Calculated values of formation energy and volume per atom for 9 crystals of space group P-4m2 follow. All runs used SevenNet-0 in SevenNet.

| crystal | formation energy (eV/atom) | volume per atom (Å³) |
|---|---|---|
| ZrHfTi2O8 | -3.15 | 10.8 |
| HfSi3O8 | -2.95 | 20.1 |
| TiSi3O8 | -2.89 | 19.0 |
| ZrSi3O8 | -2.88 | 20.4 |
| CaZnO2 | -2.11 | 13.7 |
| Na2MnZnP2 | -0.39 | 18.6 |
| CsVCuN2 | -0.20 | 17.0 |
| TaNbCo3Ru3 | -0.13 | 13.6 |
| Mn2NiCuSb2 | -0.06 | 18.2 |

No clear trend links volume per atom and formation energy across these crystals. ZrSi3O8 has the largest volume per atom in the table (20.4 Å³), and ZrHfTi2O8 has the smallest (10.8 Å³).